For this report I calculated the effective electron mass and band gap of 16 crystals that contain selenium, using HSE06 in VASP 6.6.1, and the results are gathered in the table below.

```
crystal      structure  electron mass (mₑ)  band gap (eV)
GeSe2            I-42d                0.67           2.68
SnSeS       I2_12_12_1                0.34           2.71
MgSe          wurtzite                0.21           3.64
Cd6SeS5          P-62m                0.12           1.47
Al2AgAsSe2       I-4m2                0.19           1.89
Al2GeSe          I-42d                0.33           1.84
NaAlSe2          I-42d                0.23           3.72
MgCdSe2          P-4m2                0.17           2.45
AgSbSeS            R3m                0.21           0.52
NaGaSe2          I-42d                0.23           2.85
Cu2AgPSe4        I-42m                0.14           1.45
HfSe2           Pca2_1                0.85           1.50
MgZnSe2         Pmc2_1                0.17           2.94
NaInSe2          I-42d                0.24           2.43
SnSeS               Pc                0.34           2.66
Ga2TeSeS            Cc                0.40           2.80
```

In this table there is no clear relationship between the band gap and the effective electron mass. HfSe2 comes out with the largest effective electron mass in the table, 0.85 mₑ, whilst Cd6SeS5 has the smallest effective electron mass, 0.12 mₑ. With nearly equal band gap, 2.68 eV for GeSe2 and 2.66 eV for SnSeS (Pc), the two crystals still have a clearly different effective electron mass, 0.67 mₑ and 0.34 mₑ.